# The band gap and effective electron mass of crystals that contain lithium

The values in the table below are the band gap and effective electron mass of 7 crystals that contain lithium, calculated with r2SCAN using VASP. I should add that the structures used here had already been relaxed with PBEsol. The mean atomic mass follows from the formula of each crystal and is not one of the calculated results.

```json
[
  {"crystal": "Rb2LiBiCl6", "structure": "P4/mmm", "band gap (eV)": 1.9, "mean atomic mass (u)": 60, "electron mass (mₑ)": 0.23},
  {"crystal": "LiSbSeO", "structure": "R3m", "band gap (eV)": 1.6, "mean atomic mass (u)": 56, "electron mass (mₑ)": 0.41},
  {"crystal": "LiHgPO4", "structure": "Pnma", "band gap (eV)": 2.1, "mean atomic mass (u)": 43, "electron mass (mₑ)": 0.43},
  {"crystal": "Na3LiAl4O8", "structure": "C2", "band gap (eV)": 4.6, "mean atomic mass (u)": 19, "electron mass (mₑ)": 0.45},
  {"crystal": "NaLiAl2O4", "structure": "C2/m", "band gap (eV)": 6.6, "mean atomic mass (u)": 18, "electron mass (mₑ)": 0.45},
  {"crystal": "Li2TiWO6", "structure": "P4/m", "band gap (eV)": 1.9, "mean atomic mass (u)": 34, "electron mass (mₑ)": 0.51},
  {"crystal": "K2Li8NbSbO10", "structure": "P1", "band gap (eV)": 4.3, "mean atomic mass (u)": 23, "electron mass (mₑ)": 1.09}
]
```

Of all the crystals in the table, NaLiAl2O4 has the largest band gap, at 6.6 eV, while LiSbSeO has the smallest, at 1.6 eV. The mean atomic mass and the band gap broadly run against each other here, so that a higher mean atomic mass usually comes with a smaller band gap. An example that does not follow the pattern is Rb2LiBiCl6, whose mean atomic mass of 60 u exceeds the 56 u of LiSbSeO, while the band gap of Rb2LiBiCl6 (1.9 eV) is larger than that of LiSbSeO (1.6 eV).